Crystals that contain gallium: band gap and effective hole mass

This entry gives band gap and effective hole mass for 9 crystals that contain gallium. The values come from LDA calculations in SIESTA 5.4.2. Structures were relaxed with HSE06 before these calculations.

| crystal | structure | band gap (eV) | hole mass (mₑ) |
|---|---|---|---|
| Al2GaBiO6 | R3 | 2.55 | 1.7 |
| Sc3Ga5N8 | I-4m2 | 2.17 | 1.5 |
| AgGaS2 | P3m1 | 0.74 | 0.5 |
| Li2AlGaSe4 | I-4 | 2.49 | 0.5 |
| GaCuS2 | I-42d | 1.03 | 0.4 |
| ZnGa2CdCu2S6 | P1 | 0.51 | 0.4 |
| AlGaAg2Se4 | I-4 | 0.74 | 0.3 |
| AlGaCu2Se4 | I-4 | 0.60 | 0.2 |
| RbGaSbH | P3m1 | 0.54 | 0.1 |

A larger effective hole mass mostly goes with a larger band gap in this table. Compare ZnGa2CdCu2S6 with AlGaCu2Se4. ZnGa2CdCu2S6 has the larger effective hole mass (0.4 mₑ against 0.2 mₑ), but its band gap is smaller (0.51 eV against 0.60 eV). For effective hole mass, the top value is 1.7 mₑ, for Al2GaBiO6. The bottom value is 0.1 mₑ, for RbGaSbH.